For 13 crystals that contain vanadium, we calculated the formation energy, density and volume per atom with HSE06, using the unnamed code, and gathered the results in the table. The mean atomic mass is not a calculated result. It follows directly from each crystal's formula.

| crystal | structure | formation energy (eV/atom) | density (g/cm³) | mean atomic mass (u) | volume per atom (Å³) |
|---|---|---|---|---|---|
| V7Fe | I4/mmm | 0.039 | 6.8 | 51.6 | 12.5 |
| ZrNbV4 | Cm | 0.013 | 6.9 | 64.6 | 15.6 |
| V5Au | Cmmm | −0.058 | 9.1 | 75.3 | 13.7 |
| V12AlSn3 | Fm-3 | −0.161 | 7.1 | 62.2 | 14.5 |
| TaV2 | cubic Laves | −0.169 | 10.6 | 94.3 | 14.8 |
| V6AlSn | Pm-3 | −0.173 | 6.6 | 56.4 | 14.1 |
| V7Ir | I4/mmm | −0.354 | 8.8 | 68.6 | 13.0 |
| V3MoSi2 | Fmm2 | −0.469 | 6.3 | 50.8 | 13.3 |
| VMoSi4 | Cmme | −0.498 | 5.6 | 43.2 | 12.9 |
| VIr3 | Cu3Au type | −0.596 | 19.1 | 156.9 | 13.6 |
| Ti2VSi2 | P4/mbm | −0.795 | 4.7 | 40.6 | 14.2 |
| VSnO4 | Pmn2_1 | −2.024 | 5.3 | 38.9 | 12.1 |
| Ta3VO10 | P1 | −2.741 | 7.7 | 53.8 | 11.6 |

- There is a clear tendency here for a higher mean atomic mass to come with a higher density.
- Compare ZrNbV4 with Ta3VO10. ZrNbV4 has a higher mean atomic mass, 64.6 u against 53.8 u, and still its density, at 6.9 g/cm³, is lower than that of Ta3VO10, at 7.7 g/cm³.
- At first glance ZrNbV4 should be the denser crystal, since its atoms are heavier than those of Ta3VO10. But each atom also has more space, 15.6 Å³ compared with 11.6 Å³. Because density is mean atomic mass over volume per atom, that larger volume is what puts ZrNbV4 behind.
- Of all the crystals here, VIr3 has the highest density (19.1 g/cm³) and Ti2VSi2 the lowest (4.7 g/cm³).
- Averaged over the 3 crystals that contain silicon, the density is 5.5 g/cm³. Averaged over all the others, it is 8.8 g/cm³.